For 16 crystals that contain cadmium, the table gives the band gap and volume per atom as we calculate them with r2SCAN, using VASP. The column of mean atomic masses needs no calculation, since the formula fixes it.

| crystal | band gap (eV) | volume per atom (Å³) | mean atomic mass (u) |
|---|---|---|---|
| ZnCd6Hg3Te8Se2 (C2) | 0.5 | 33.3 | 126 |
| Cd2TeSe (Ima2) | 0.8 | 32.0 | 108 |
| CdHg5Te2Se2S2 (C2) | 0.0 | 30.2 | 133 |
| Cd2SiSnAs4 (I-4) | 0.5 | 26.1 | 84 |
| CdHgS2 (Cm) | 0.6 | 25.8 | 94 |
| Cd3SnTe2S2 (P4/mmm) | 0.0 | 25.5 | 97 |
| Zn2Cd2TeSeS2 (Pm) | 0.6 | 25.4 | 78 |
| Mg5CdSe4S2 (Cm) | 3.1 | 25.4 | 51 |
| Na2CdPb (F-43m) | 0.0 | 25.0 | 91 |
| Ba2CdN2 (I4/mmm) | 0.6 | 24.1 | 83 |
| Ga4CdAs4S (R3m) | 0.9 | 23.2 | 72 |
| CdHg3S4 (Pm-3m) | 0.0 | 21.0 | 105 |
| CsCdAs3O6 (R3) | 3.0 | 20.1 | 51 |
| CdCu2 (I4_1/amd) | 0.0 | 14.4 | 80 |
| ZnCdBi4O12 (Pm) | 0.3 | 13.8 | 67 |
| MgZn2CdO4 (P1) | 1.3 | 13.4 | 41 |

ZnCd6Hg3Te8Se2 has the largest volume per atom in the table, 33.3 Å³, and MgZn2CdO4 has the smallest volume per atom, 13.4 Å³. The volume per atom tends to rise with the mean atomic mass: where the mean atomic mass is higher, the volume per atom is mostly larger too. The tendency does not hold for CdHg3S4 and Zn2Cd2TeSeS2. Although CdHg3S4 has the higher mean atomic mass of the two, 105 u against 78 u, its volume per atom of 21.0 Å³ is smaller than the 25.4 Å³ of Zn2Cd2TeSeS2. We split the table into the 3 crystals that contain oxygen and the others. The mean volume per atom is 15.8 Å³ for the first group and 25.5 Å³ for the second.